# Crystals of two elements: density and volume per atom

For 9 crystals of two elements, the density and volume per atom were calculated with optB88-vdW in CP2K 2026.2, and the results are collected below. Only the mean atomic mass is not a calculated result. It is obtained from the formula.

```
crystal    structure  density (g/cm³)  mean atomic mass (u)  volume per atom (Å³)
TaS2            R-3m             6.90                  81.7                  19.6
HfTe2      CdI2 type             7.56                 144.6                  31.8
NbS        NiAs type             6.58                  62.5                  15.8
PtSi2       fluorite             8.38                  83.8                  16.6
InBi     zinc blende             6.58                 161.9                  40.8
Al2Ru           Cmcm             6.06                  51.7                  14.2
LuPt3     Cu3Au type            18.56                 190.1                  17.0
GaN      zinc blende             5.84                  41.9                  11.9
YC2           I4/mmm             4.52                  37.6                  13.8
```

Crystals with a higher mean atomic mass tend to have a higher density as well. InBi and PtSi2 provide a counterexample. The mean atomic mass of InBi is higher (161.9 u against 83.8 u), but the density of InBi is lower (6.58 g/cm³ against 8.38 g/cm³). Although the atoms of InBi are heavier, it is the less dense of the two, because they take up more room: 40.8 Å³ per atom against 16.6 Å³ for PtSi2. Since density is the mean atomic mass divided by the volume per atom, the larger volume outweighs the heavier mass. At 18.56 g/cm³, the density of LuPt3 is the highest in the table. At the other end stands YC2, whose density of 4.52 g/cm³ is the lowest.